The values in the table were not taken from experiment but calculated with LDA in the unnamed code: they gave the minimum optical phonon frequency and volume per atom of 9 crystals of three elements. The mean atomic mass in the table was not a result of the calculations but followed directly from the formula.

<table>
<tr><th>crystal</th><th>min. optical phonon at Γ (cm⁻¹)</th><th>mean atomic mass (u)</th><th>volume per atom (Å³)</th></tr>
<tr><td>HfGeO4 (F-43m)</td><td>21</td><td>53</td><td>24.68</td></tr>
<tr><td>CePdSn (half-Heusler)</td><td>122</td><td>122</td><td>23.65</td></tr>
<tr><td>SnSiO4 (P-6m2)</td><td>−118</td><td>35</td><td>21.89</td></tr>
<tr><td>CuGeAs (half-Heusler)</td><td>111</td><td>70</td><td>16.80</td></tr>
<tr><td>GeSn5N8 (I-4)</td><td>78</td><td>56</td><td>13.74</td></tr>
<tr><td>FeCo2Pt (C2/m)</td><td>116</td><td>92</td><td>11.59</td></tr>
<tr><td>MgZnO2 (P3m1)</td><td>130</td><td>30</td><td>11.38</td></tr>
<tr><td>ZrWC2 (R-3m)</td><td>118</td><td>75</td><td>11.08</td></tr>
<tr><td>TaNb2C3 (Immm)</td><td>141</td><td>67</td><td>10.82</td></tr>
</table>

Reading down the column, we found the highest minimum optical phonon frequency for TaNb2C3 (141 cm⁻¹) and the lowest minimum optical phonon frequency for SnSiO4 (−118 cm⁻¹). As a rule, though not without exceptions, the crystals with the higher minimum optical phonon frequency were those with the smaller volume per atom. One exception was CePdSn. Its minimum optical phonon frequency of 122 cm⁻¹ was higher than the 78 cm⁻¹ of GeSn5N8, but its volume per atom of 23.65 Å³ was larger than the 13.74 Å³ of GeSn5N8. Taking only the 3 crystals that contain oxygen, we obtained a mean minimum optical phonon frequency of 11 cm⁻¹, compared with 114 cm⁻¹ for all others. Some phonon frequencies in the table were given with a minus sign. By convention this marked them as imaginary, and an imaginary frequency showed that the structure was not stable in this form.